Below are the elastic constant C44, shear modulus, band gap and Fermi velocity of 10 crystals that contain indium. All values were calculated with r2SCAN in the unnamed code.

```
crystal	C44 (GPa)	shear modulus (GPa)	band gap (eV)	mean Fermi velocity (×10⁵ m/s)
InAuSb2 (P-4m2)	8.8	8.11	0.000	7.0
Li2InPt (F-43m)	47.3	24.61	0.000	9.2
In2Pt (antifluorite)	33.2	31.32	0.000	11.9
InAg2Au (P-3m1)	27.6	14.53	0.000	11.1
In2SbAs (P-4m2)	31.7	24.21	0.000	10.0
InSn (NiAs type)	12.8	10.80	0.000	10.6
InSb (rock salt)	10.2	20.06	0.000	9.6
In2Au (CdI2 type)	15.4	10.48	0.000	11.5
In2AsP (R-3m)	45.7	35.95	0.000	6.8
YInCu2 (Heusler)	47.1	41.68	0.000	7.2
```

The elastic constant C44 and the shear modulus tend to rise together: a higher elastic constant C44 usually goes with a higher shear modulus. Li2InPt goes against this tendency: its elastic constant C44 is higher than that of In2AsP (47.3 GPa against 45.7 GPa), yet its shear modulus is lower (24.61 GPa against 35.95 GPa). On average, the shear modulus is 11.04 GPa for the 3 crystals that contain gold and 26.95 GPa for the rest.